Computed values of change in volume per atom and distance to the site's neighbours, point defects in crystals that contain silicon

This table holds the calculated change in volume per atom and distance to the site's neighbours of 18 point defects in crystals that contain silicon. The calculations were done in GPAW 26.7.0 at the r2SCAN level.

```
crystal      crystal structure                      defect  change in volume (%)  mean distance to neighbours (Å)
Ti2Si3C5                  P3m1   V-doped, cell of 30 atoms                 −0.92                           1.9192
SiO2                    rutile                     12.5% H                  3.57                           1.9346
Si4GeC3                   Amm2                     16.7% B                  2.41                           1.9929
SiGe3O8                   P2/m                     12.5% F                  7.99                           2.2091
Si2GeC                    Cmm2                      25% As                 −0.63                           2.3569
Si2Sn                       Cm                     12.5% P                 −0.83                           2.4088
Si7Ge                       Cm                    7.14% Al                  1.61                           2.4331
Si5Ge2C                    I-4  Mg-doped, cell of 32 atoms                  1.80                           2.5240
FeSi                     P2_13                      25% Co                  0.98                           2.5349
Si5Ge7                      Cm  In-doped, cell of 36 atoms                  1.30                           2.5357
Si5GeSn2                 P-42m  In-doped, cell of 32 atoms                  1.36                           2.5820
MoSi2                   P6_222                     16.7% V                 −0.84                           2.5951
Si4GeSn3                 P-43m                    16.7% Sb                  0.55                           2.6344
V6SiAs                    Pm-3  Ge-doped, cell of 32 atoms                  0.19                           2.6520
Ti3NiSi4                Pmc2_1                    16.7% Ta                  0.27                           2.6570
Ta2W2Si5Ge3                 Pm                      10% Al                  0.73                           2.7111
SiGe4Sn                   P3m1  Bi-doped, cell of 24 atoms                  3.71                           2.7797
WMoSi4                I4_1/amd  Pb-doped, cell of 24 atoms                  5.96                           2.8275
```

Knowing the distance to the site's neighbours of a crystal here does not tell you much about its change in volume per atom. The mean distance to the site's neighbours is 2.1982 Å for the 4 crystals that contain carbon and 2.5354 Å for all others.